### Table of Fermi velocity and degree of spin polarisation near the Fermi level for crystals of two elements

The following table gives calculated values for 13 crystals of two elements: the Fermi velocity and degree of spin polarisation near the Fermi level, obtained with r2SCAN in VASP. These calculations use structures that had already been relaxed with PBEsol.

```json
[
  {"crystal": "SmO", "structure": "rock salt", "mean Fermi velocity (×10⁵ m/s)": 1.376, "degree of spin polarisation (%)": 86.04},
  {"crystal": "CoO", "structure": "P4_2/mmc", "mean Fermi velocity (×10⁵ m/s)": 1.757, "degree of spin polarisation (%)": 75.96},
  {"crystal": "CoNi2", "structure": "CdI2 type", "mean Fermi velocity (×10⁵ m/s)": 3.599, "degree of spin polarisation (%)": 73.02},
  {"crystal": "Ni2Pt", "structure": "CdI2 type", "mean Fermi velocity (×10⁵ m/s)": 3.395, "degree of spin polarisation (%)": 72.95},
  {"crystal": "NiPt", "structure": "WC type", "mean Fermi velocity (×10⁵ m/s)": 3.062, "degree of spin polarisation (%)": 70.28},
  {"crystal": "Fe3Pt", "structure": "P4/mmm", "mean Fermi velocity (×10⁵ m/s)": 3.265, "degree of spin polarisation (%)": 64.47},
  {"crystal": "FePt", "structure": "WC type", "mean Fermi velocity (×10⁵ m/s)": 3.940, "degree of spin polarisation (%)": 60.76},
  {"crystal": "CoCu", "structure": "C2/m", "mean Fermi velocity (×10⁵ m/s)": 4.053, "degree of spin polarisation (%)": 51.57},
  {"crystal": "FePt", "structure": "P4/mmm", "mean Fermi velocity (×10⁵ m/s)": 5.830, "degree of spin polarisation (%)": 50.81},
  {"crystal": "FeB", "structure": "Cmcm", "mean Fermi velocity (×10⁵ m/s)": 3.798, "degree of spin polarisation (%)": 46.32},
  {"crystal": "CoCu3", "structure": "Cu3Au type", "mean Fermi velocity (×10⁵ m/s)": 5.031, "degree of spin polarisation (%)": 43.46},
  {"crystal": "MnFe3", "structure": "R-3m", "mean Fermi velocity (×10⁵ m/s)": 3.290, "degree of spin polarisation (%)": 40.56},
  {"crystal": "MnN", "structure": "rock salt", "mean Fermi velocity (×10⁵ m/s)": 6.505, "degree of spin polarisation (%)": 15.79}
]
```

There is a general trend in the table. When the degree of spin polarisation near the Fermi level is higher, the Fermi velocity is in most cases lower. Not every pair follows the tendency. FePt (WC type) has the higher degree of spin polarisation near the Fermi level (60.76 %, compared with 40.56 % for MnFe3), yet its Fermi velocity is higher (3.940 ×10⁵ m/s, compared with 3.290 ×10⁵ m/s). No crystal in the table has a degree of spin polarisation near the Fermi level above that of SmO, which is 86.04 %, and none has one below that of MnN, which is 15.79 %.